For 12 crystals of three elements the longitudinal speed of sound, mean nearest-neighbour distance and transverse speed of sound were computed with PET-OMAD-S, using UPET 0.3.1, and the results are listed below.

```
crystal   structure  longitudinal speed of sound (km/s)  mean nearest-neighbour distance (Å)  transverse speed of sound (km/s)
Nb2VB6         R-3m                                8.91                                 1.96                             5.552
V2WN3         P-62c                                7.93                                 2.09                             4.728
NbAlC2       P6_3mc                                6.94                                 2.02                             3.340
InAlN2           Cm                                6.87                                 1.96                             3.677
Hf3Si5C8        P-4                                6.41                                 1.95                             3.152
Ti3RuOs2      P-3m1                                5.57                                 2.64                             3.066
Sc2AsN           Cm                                5.56                                 2.21                             2.381
TiVGa5       Pmc2_1                                5.29                                 2.65                             3.102
La2SeO2       P-3m1                                4.41                                 2.54                             2.439
MgHgS2       P6_3mc                                3.93                                 2.47                             1.741
NbWO5        Pmc2_1                                3.38                                 1.84                             2.188
Cd4Te3S          Cm                                3.29                                 2.67                             1.543
```

The highest longitudinal speed of sound in the table belongs to Nb2VB6 (8.91 km/s), and the lowest to Cd4Te3S (3.29 km/s). Crystals with a higher longitudinal speed of sound tend to have a higher transverse speed of sound as well, though this is a tendency rather than a strict rule. An example that does not fit is NbAlC2 against InAlN2: 6.94 km/s against 6.87 km/s in longitudinal speed of sound, but 3.340 km/s against 3.677 km/s in transverse speed of sound, so the transverse speed of sound of NbAlC2 is lower. The mean longitudinal speed of sound is 7.38 km/s for the 3 crystals that contain vanadium and 5.15 km/s for all the others.